Worked example on crystals that contain indium: volume per atom and effective electron mass

The values in the table were not taken from experiment but calculated with PBE in VASP: they gave the volume per atom and effective electron mass of 14 crystals that contain indium.

| crystal | structure | volume per atom (Å³) | electron mass (mₑ) |
|---|---|---|---|
| GaInB2N4 | R3m | 9.69 | 0.28 |
| Sc4In2BN7 | Imm2 | 11.60 | 1.45 |
| Zn4AlInO7 | P6_3/mmc | 12.01 | 0.22 |
| YSc6InN8 | Cmmm | 12.15 | 0.27 |
| ScInO3 | Pna2_1 | 12.21 | 0.37 |
| ScIn2N3 | P-3m1 | 12.53 | 0.14 |
| RbKIn2B2P4H2O18 | P1 | 12.81 | 0.63 |
| GaInSn2O6 | R3 | 13.13 | 1.17 |
| YAlIn2N4 | I-42m | 14.98 | 0.19 |
| MgIn4CdS8 | F-43m | 23.48 | 0.13 |
| AlGa3In2As3P3 | P1 | 23.97 | 0.05 |
| Ga2In3P5 | Imm2 | 24.09 | 0.06 |
| Al2GaIn3As3P3 | P31m | 24.94 | 0.06 |
| InTlTe2 | I4/mcm | 34.71 | 0.18 |

As a rule, though not without exceptions, the crystals with the larger volume per atom were those with the smaller effective electron mass. This did not hold for GaInSn2O6 and Zn4AlInO7. Although the volume per atom was larger for GaInSn2O6 (13.13 Å³) than for Zn4AlInO7 (12.01 Å³), the effective electron mass of GaInSn2O6 (1.17 mₑ) was larger than that of Zn4AlInO7 (0.22 mₑ). The comparison of RbKIn2B2P4H2O18 and YSc6InN8 gave a further exception. For RbKIn2B2P4H2O18 the volume per atom came out larger, at 12.81 Å³ against 12.15 Å³, and the effective electron mass came out larger, at 0.63 mₑ against 0.27 mₑ. We split the table into the 5 crystals that contain nitrogen and the others. The mean volume per atom was 12.19 Å³ for the first group and 20.15 Å³ for the second. Of all entries, InTlTe2 had the largest volume per atom (34.71 Å³) and GaInB2N4 the smallest volume per atom (9.69 Å³).